# Point defects in crystals that contain zinc, calculated substitution energy, change in volume per atom and maximum gap near the Fermi level

For 13 point defects in crystals that contain zinc, the substitution energy, change in volume per atom and maximum gap near the Fermi level given below were calculated with PBEsol, using the unnamed plane-wave code.

```
crystal,crystal structure,defect,substitution energy (eV),change in volume (%),max. gap near the Fermi level (eV)
Zn2CdS3,I-4m2,"As-doped, cell of 30 atoms",2.45,0.8,1.03
ZnCd5Se2S4,Cm,"Cl-doped, cell of 24 atoms",0.65,2.5,0.82
InGaZnO4,R3m,"N-doped, cell of 28 atoms",5.00,0.5,1.01
ZnTe,wurtzite,"Hg-doped, cell of 36 atoms",0.60,1.2,1.12
Zn2SeS,Pmn2_1,"Br-doped, cell of 32 atoms",1.86,3.4,1.39
Zn2GaCuS4,I-42m,"Al-doped, cell of 32 atoms",0.89,1.4,1.21
Zn2CdHgS4,P3m1,"Mn-doped, cell of 32 atoms",0.67,0.4,0.64
Mg5Zn2O7,C2/m,"In-doped, cell of 42 atoms",2.19,3.1,2.53
Mg3Zn3SeS5,P3m1,"Hg-doped, cell of 36 atoms",1.20,1.5,1.38
MgZnO2,R-3m,"Al-doped, cell of 32 atoms",-1.60,0.8,2.14
ZnSe2O5,Pbcn,"Cl-doped, cell of 32 atoms",2.85,4.1,2.01
Cu2ZnSnS4,I-42m,"Ti-doped, cell of 40 atoms",-2.22,-1.2,0.38
Mg2ZnCd2S5,Imm2,"Cl-doped, cell of 30 atoms",1.04,2.0,1.70
```

Crystals with a larger maximum gap near the Fermi level generally have a larger change in volume per atom as well. Al-doped MgZnO2 and Cl-doped ZnCd5Se2S4 are one exception. Al-doped MgZnO2 has the larger maximum gap near the Fermi level of the two, 2.14 eV compared with 0.82 eV, while its change in volume per atom, 0.8 %, is smaller than that of Cl-doped ZnCd5Se2S4, 2.5 %. The 4 crystals that contain selenium have a mean change in volume per atom of 2.9 %, the others a mean of 1.0 %.